Table of density and mean nearest-neighbour distance for crystals with the rock-salt structure that contain selenium

Below are 11 crystals with the rock-salt structure that contain selenium. Their density and mean nearest-neighbour distance come from calculations with rev-vdW-DF2 in CP2K 2026.2. The mean atomic mass follows from the formula alone. It is not a result of the calculations.

| crystal | density (g/cm³) | mean nearest-neighbour distance (Å) | mean atomic mass (u) |
|---|---|---|---|
| CaSe | 3.816 | 2.9588 | 59.5 |
| MgSe | 4.023 | 2.7726 | 51.6 |
| ZnSe | 6.218 | 2.6812 | 72.2 |
| LaSe | 6.366 | 3.0515 | 108.9 |
| BaSe | 4.931 | 3.3147 | 108.2 |
| ScSe | 5.067 | 2.7283 | 62.0 |
| YSe | 5.877 | 2.8731 | 83.9 |
| SnSe | 5.788 | 3.0494 | 98.8 |
| PbSe | 7.824 | 3.1199 | 143.1 |
| SrSe | 4.467 | 3.1402 | 83.3 |
| InSe | 6.210 | 2.9590 | 96.9 |

The density and the mean atomic mass tend to rise together. A crystal with a higher density usually has a higher mean atomic mass too. The trend does not hold for ZnSe and BaSe. ZnSe has a density of 6.218 g/cm³ and BaSe one of 4.931 g/cm³. Still, the mean atomic mass of ZnSe is lower: 72.2 u against 108.2 u. Heavier atoms do not make BaSe denser than ZnSe. Its atoms take up more room, with 36.42 Å³ per atom against 19.27 Å³. So its density is lower. The highest density belongs to PbSe, with 7.824 g/cm³. The lowest density belongs to CaSe, with 3.816 g/cm³.